Crystals that contain tin: net spin moments per atom

We run WC calculations in SIESTA on 6 crystals that contain tin and collect their net spin moments per atom in the table below. We don't relax the structures in these runs. That step uses PBEsol, a different method, and happens first. We don't compute the mean atomic mass. It follows directly from the chemical formula.

| crystal | net moment per atom (μB) | mean atomic mass (u) |
|---|---|---|
| Mn2SnS4 (Cmmm) | 0.000 | 51.0 |
| CdCu2SnO4 (P-3m1) | 0.000 | 52.8 |
| TaFeSn2O6 (Fm-3m) | 0.487 | 57.0 |
| Fe2SiSn (P-6m2) | 0.593 | 64.6 |
| MnCu2Sn (Cmcm) | 0.841 | 75.2 |
| Co7Au2Sn3 (P3m1) | 0.724 | 96.9 |

If we compare any two crystals, the one with the higher mean atomic mass most often has the larger net spin moment per atom as well. Take Co7Au2Sn3 and MnCu2Sn. The mean atomic mass of Co7Au2Sn3 is higher, 96.9 u against 75.2 u, but its net spin moment per atom, 0.724 μB, is smaller than that of MnCu2Sn, 0.841 μB.